Crystals of space group Pnma and their calculated formation energy and band gap

Table 1 gives calculated values of formation energy and band gap for 7 crystals of space group Pnma. The calculations used PBEsol and were run in VASP 6.6.1. Unlike the other columns, the mean atomic mass comes from the formula alone.

```
crystal  mean atomic mass (u)  formation energy (eV/atom)  band gap (eV)
SnSO4                      36                      -1.482          3.872
BiBrO                     102                      -1.180          2.632
PtSi                      112                      -0.739          0.000
Ta2P3                      91                      -0.645          0.000
NiSn                       89                      -0.261          0.000
TiCu                       56                      -0.041          0.000
Pb3AsN                    142                       0.356          0.000
```

Crystals with a higher formation energy tend to have a smaller band gap. Of the crystals listed, Pb3AsN has the highest formation energy, at 0.356 eV/atom. The lowest formation energy belongs to SnSO4, at -1.482 eV/atom.